The table lists effective hole mass, effective electron mass and minimum direct gap for 20 crystals of space group P3m1, calculated with r2SCAN in GPAW.

| crystal | hole mass (mₑ) | electron mass (mₑ) | minimum direct gap (eV) |
|---|---|---|---|
| ZnCdHgSe3 | 0.2 | 0.05 | 0.43 |
| LiInSe2 | 0.7 | 0.14 | 0.54 |
| B3AsP2 | 0.2 | 0.30 | 2.93 |
| CuSbS2 | 0.6 | 0.19 | 0.54 |
| GaAlN2 | 0.7 | 0.24 | 3.39 |
| ScAlGaN3 | 0.7 | 0.50 | 2.52 |
| AlGaSbAs | 0.2 | 0.16 | 0.76 |
| Si5SnC6 | 0.6 | 0.45 | 2.96 |
| Mg4SiGeO8 | 3.7 | 0.44 | 4.82 |
| Zn3HgSe4 | 0.3 | 0.09 | 0.72 |
| InB2PN2 | 0.3 | 0.23 | 0.54 |
| Al3AsP2 | 0.3 | 0.32 | 2.92 |
| ZnS | 0.4 | 0.20 | 2.72 |
| LaYIn2O6 | 5.5 | 0.35 | 2.09 |
| YScGaN3 | 0.7 | 0.38 | 2.24 |
| Cd4Pb2Se3S3 | 0.9 | 0.34 | 1.65 |
| ScAl3N4 | 1.4 | 0.93 | 3.45 |
| YScAlN3 | 0.4 | 0.31 | 1.96 |
| Mg2Hg2SeS3 | 0.3 | 0.14 | 0.97 |
| Cd2Hg2SeS3 | 0.2 | 0.06 | 0.43 |

The effective electron mass is largest for ScAl3N4 (0.93 mₑ) and smallest for ZnCdHgSe3 (0.05 mₑ). On the whole, the effective electron mass is larger where the minimum direct gap is larger. The trend does not hold for GaAlN2 and YScGaN3. GaAlN2 has the larger minimum direct gap, 3.39 eV against 2.24 eV, but its effective electron mass is smaller, 0.24 mₑ against 0.38 mₑ.